## Calculated volume per atom and net spin moment per atom: crystals that contain molybdenum

The table below collects the volume per atom and net spin moment per atom for 7 crystals that contain molybdenum, computed with PBE in VASP 6.6.1. Keep in mind that the mean atomic mass is not an output of the calculations, because the formula fixes it.

\begin{tabular}{lrrr}
\hline
crystal & volume per atom (Å³) & net moment per atom (μB) & mean atomic mass (u) \\
\hline
YNi11Mo (Imm2) & 12.33 & 0.00 & 63.88 \\
Cr3Mo3C4 (Amm2) & 9.88 & 0.00 & 49.19 \\
La2MgMoO6 (R-3) & 12.78 & 0.20 & 49.41 \\
AlFe4Mo10 (Amm2) & 14.32 & 0.21 & 80.66 \\
KTl2MoF6 (Fm-3m) & 19.46 & 0.30 & 65.78 \\
TiNb2Co8Mo (P-4m2) & 12.41 & 0.33 & 66.76 \\
Fe4Ni2Mo6C (Fd-3m) & 12.56 & 0.46 & 71.42 \\
\hline
\end{tabular}

Broadly, crystals with a higher mean atomic mass also have a larger net spin moment per atom, though not every pair follows this. Not every pair fits. With 80.66 u, AlFe4Mo10 has a higher mean atomic mass than TiNb2Co8Mo (66.76 u), and still its net spin moment per atom of 0.21 μB is smaller than that of TiNb2Co8Mo, 0.33 μB. Now Cr3Mo3C4 and La2MgMoO6 are almost equal in mean atomic mass, 49.19 u and 49.41 u, yet their net spin moment per atom differs clearly, 0.00 μB against 0.20 μB.